This table holds calculated densities for 8 crystals that contain nickel. The method is HSE06, and the program is the unnamed code. Mean atomic mass comes straight from the formula, not from the calculations.

| crystal | structure | mean atomic mass (u) | density (g/cm³) |
|---|---|---|---|
| NiPt | CsCl type | 126.89 | 16.433 |
| Al3NiRh2 | P4/mmm | 57.58 | 7.549 |
| Nb2VNi | Ama2 | 73.86 | 8.229 |
| NiO | R-3m | 37.35 | 6.816 |
| NiWO4 | P2/c | 51.09 | 7.930 |
| Ni3Ge | Cu3Au type | 62.18 | 9.397 |
| Ti4NiPt3Ge4 | P-43m | 93.83 | 9.315 |
| Ni3C | R-3c | 47.02 | 8.195 |

Crystals with a higher density mostly have a higher mean atomic mass too. Al3NiRh2 and Ni3C are one counterexample. The density of Ni3C (8.195 g/cm³) is higher than that of Al3NiRh2 (7.549 g/cm³), but the mean atomic mass of Ni3C (47.02 u) is lower than that of Al3NiRh2 (57.58 u).

The atoms of Al3NiRh2 are heavier, yet Al3NiRh2 is the less dense of the two. The reason is volume: each atom takes up 12.66 Å³ in Al3NiRh2, against 9.53 Å³ in Ni3C. Density is mean atomic mass over volume per atom, so the extra room outweighs the extra mass. The density ranges from 6.816 g/cm³ for NiO up to 16.433 g/cm³ for NiPt.